### Band gap, electron affinity, mean nearest-neighbour distance and surface energy, computed for films that contain oxygen

Listed here are 9 films that contain oxygen with their band gap, electron affinity, mean nearest-neighbour distance and surface energy. The values come from calculations with PBEsol, run in VASP.

| crystal | crystal structure | film | band gap (eV) | electron affinity (eV) | mean nearest-neighbour distance (Å) | surface energy (J/m²) |
|---|---|---|---|---|---|---|
| ZrHfO4(010) | P2_1/c | 4.8 Å | 4.34 | 3.28 | 1.959 | 1.242 |
| LiScO2(001) | P4_12_12 | 9.9 Å | 3.47 | 1.58 | 1.924 | 1.260 |
| La2MgTiO6(010) | P2_1/c | 5.6 Å | 3.32 | 1.93 | 1.990 | 1.123 |
| WPbO4(001) | I4_1/a | 11.9 Å | 2.92 | 4.17 | 1.918 | 0.288 |
| HfTiO4(010) | P2_12_12 | 10.1 Å | 2.86 | 3.93 | 1.890 | 1.291 |
| TiO2(100) | I4_1/amd | 3.8 Å | 2.61 | 4.82 | 1.833 | 0.582 |
| La2Si3N4O3(100) | P-42_1m | 11.7 Å | 1.89 | 2.20 | 1.775 | 2.291 |
| TiSiO4(110) | Imm2 | 9.7 Å | 0.85 | 5.37 | 1.653 | 1.286 |
| NaAgO2(100) | C2/m | 8.4 Å | 0.61 | 4.85 | 2.091 | 0.254 |

The electron affinity and the band gap mostly move in opposite directions in this table. Against the trend, WPbO4(001) combines a larger electron affinity than La2Si3N4O3(100) (4.17 eV versus 2.20 eV) with a larger band gap (2.92 eV versus 1.89 eV). Another exception is formed by ZrHfO4(010) and La2MgTiO6(010), since ZrHfO4(010) combines the larger electron affinity (3.28 eV, versus 1.93 eV for La2MgTiO6(010)) with a band gap that is larger (4.34 eV, versus 3.32 eV). Close in electron affinity at 4.82 eV and 4.85 eV, TiO2(100) and NaAgO2(100) stand well apart in band gap, at 2.61 eV and 0.61 eV.